The table lists maximum atomic spin moment and band gap for 10 crystals that contain rubidium, calculated with r2SCAN in VASP.

| crystal | structure | max. spin moment of an atom (μB) | band gap (eV) |
|---|---|---|---|
| Rb2ZnNiCl6 | P-3m1 | 1.577 | 2.46 |
| RbMnH3 | cubic perovskite | 4.312 | 2.34 |
| CsRbNi2Cl6 | P-6m2 | 1.576 | 2.24 |
| RbNiCl3 | P6_3/mmc | 1.573 | 2.17 |
| Rb2MnS2 | Ibam | 4.353 | 2.06 |
| RbVCl3 | P6_3/mmc | 2.647 | 1.41 |
| RbCr5S8 | C2/m | 3.080 | 0.81 |
| RbFeBr4 | P4/mmm | 3.764 | 0.80 |
| RbFeF3 | cubic perovskite | 3.666 | 0.00 |
| RbV2SbO6 | I-42m | 1.101 | 0.00 |

Among these crystals, Rb2MnS2 has the largest maximum atomic spin moment, 4.353 μB, and RbV2SbO6 has the smallest, 1.101 μB. The maximum atomic spin moment and the band gap vary largely independently of one another across the table. Separating the table into crystals that contain nickel and those that do not gives mean maximum atomic spin moments of 1.575 μB for the 3 in the first group and 3.275 μB for the rest.